### Calculated minimum direct gaps of crystals of three elements

We calculate the minimum direct gaps of 8 crystals of three elements. We use mBJ and run the calculations in VASP 6.6.1. The table below shows the results. The crystal structures come from an earlier relaxation with LDA. We list the mean atomic mass for comparison. It comes from the formula, not from the calculations.

| crystal | structure | minimum direct gap (eV) | mean atomic mass (u) |
|---|---|---|---|
| ZrSi2O6 | C222 | 6.609 | 27.04 |
| LiNO3 | R-3c | 5.399 | 13.79 |
| Al2InSb3 | P3m1 | 1.437 | 89.01 |
| Al2InP3 | P3m1 | 2.817 | 43.62 |
| MgCdS2 | P3m1 | 3.515 | 50.21 |
| Al2InAs3 | P3m1 | 1.805 | 65.59 |
| GeSnO3 | Amm2 | 4.143 | 47.87 |
| Sr3P2O8 | R-3m | 7.631 | 34.83 |

The mean atomic mass and the minimum direct gap tend to move in opposite directions. A higher mean atomic mass usually goes with a smaller minimum direct gap. An exception is Sr3P2O8 against LiNO3. Its mean atomic mass is higher (34.83 u against 13.79 u), yet its minimum direct gap is larger (7.631 eV against 5.399 eV). Sr3P2O8 has the largest minimum direct gap in the table, at 7.631 eV. Al2InSb3 has the smallest, at 1.437 eV.